**Crystals that contain sulfur compared by formation energy and band gap**

This table holds formation energy and band gap for 12 crystals that contain sulfur. The values come from PBE calculations in GPAW 26.7.0. Unlike the other columns, the mean atomic mass follows directly from the formula.

```
crystal      structure  mean atomic mass (u)  formation energy (eV/atom)  band gap (eV)
HgSnPb4S6        P-3m1                 111.7                     -0.4306           0.39
Re3MoTe4S4         R3m                 107.8                     -0.4477           0.00
CdHgSn2PbS5       I4mm                  91.8                     -0.3715           0.00
Zn3CdTe3S         Pmm2                  90.4                     -0.4965           0.52
Ge6Te3Se2S          C2                  84.0                     -0.1425           0.26
NbSnPb2S6       P4/mmm                  81.8                     -0.3476           0.00
BePbS2          P4/mmm                  70.1                     -0.0134           0.00
Sr2ZnS3           Pnma                  56.1                     -1.6763           2.44
CdCu3S4           P3m1                  53.9                     -0.2443           0.00
LaAlS3           I-4m2                  52.4                     -1.4983           0.51
ScInS3        P6_3/mmc                  51.2                     -1.1198           0.97
CuS           P6_3/mmc                  47.8                     -0.2028           0.00
```

BePbS2 has the highest formation energy in the table (-0.0134 eV/atom), and Sr2ZnS3 has the lowest (-1.6763 eV/atom). The formation energy tends to be lower where the band gap is larger. Ge6Te3Se2S runs against this: its band gap is larger than that of Re3MoTe4S4 (0.26 eV against 0.00 eV), but its formation energy is higher (-0.1425 eV/atom against -0.4477 eV/atom). For Zn3CdTe3S and LaAlS3, the band gap is close (0.52 eV, 0.51 eV), while the formation energy is not (-0.4965 eV/atom, -1.4983 eV/atom).

With PBE, calculated band gaps tend to fall short of measured ones.